**Computed values of defect formation energy, outward shift of the neighbours and maximum shift of a host atom for point defects in crystals that contain aluminium**

The table below lists the defect formation energy, outward shift of the neighbours and maximum shift of a host atom of 14 point defects in crystals that contain aluminium, as calculated with SevenNet-l3i5 in SevenNet.

```
crystal,crystal structure,defect,defect formation energy (eV),mean outward shift of neighbours (Å),max. shift of a host atom (Å)
Sc2AlInN4,Cm,"Sc vacancy (site 2 of 2), cell of 31 atoms",7.1,0.1,0.158
Al2InN3,P3m1,"In vacancy (site 1 of 2), cell of 35 atoms",5.5,0.0,0.072
ScAl3N4,Pm-3m,"N vacancy (next to 6 Al), cell of 31 atoms",4.9,0.0,0.009
NbAlO4,Cmmm,"O vacancy (next to 1 Al and 2 Nb), +2% biaxial strain in the (001) plane, cell of 23 atoms",4.3,0.3,0.313
Al2Ga2GeO8,C2/m,"O vacancy (next to 1 Al and 2 Ga), cell of 38 atoms",4.2,-0.1,0.251
AlGa3P4,P3m1,"P vacancy (site 2 of 4), cell of 31 atoms",2.7,0.0,0.121
Al5Ni2,P6_3/mmc,"Al-on-Ni antisite (12-fold site), cell of 28 atoms",2.6,0.0,0.297
Ga3AlAs4,Cm,"Ga vacancy (site 1 of 3), cell of 31 atoms",2.2,-0.3,0.290
CaAl2,cubic Laves,"Ca-on-Al antisite, cell of 24 atoms",2.2,0.1,0.112
La2Al2I,P6_3/mmc,"La-on-Al antisite, cell of 30 atoms",2.1,-0.4,0.652
Al3GaB2N6,Cm,"Ga-on-Al antisite (site 1 of 3), cell of 36 atoms",1.9,0.0,0.061
AlFe3,Cu3Au type,"Fe vacancy, cell of 31 atoms",1.7,0.0,0.071
Al2Ga3InP6,Pm,"In-on-Al antisite (site 1 of 2), cell of 24 atoms",1.0,0.1,0.156
ZnAl2O4,spinel,"Al-on-Zn antisite, cell of 28 atoms",-0.5,-0.1,0.126
```

At one end of the range lies the La-on-Al antisite in La2Al2I, whose maximum shift of a host atom of 0.652 Å is the largest in the table. At the other end lies the N vacancy in ScAl3N4, with 0.009 Å. If the crystals are sorted by maximum shift of a host atom, the values of outward shift of the neighbours show no recognisable trend. The table may be divided into the 4 crystals that contain nitrogen and the others. The mean maximum shift of a host atom is 0.075 Å in the first group and 0.239 Å in the second.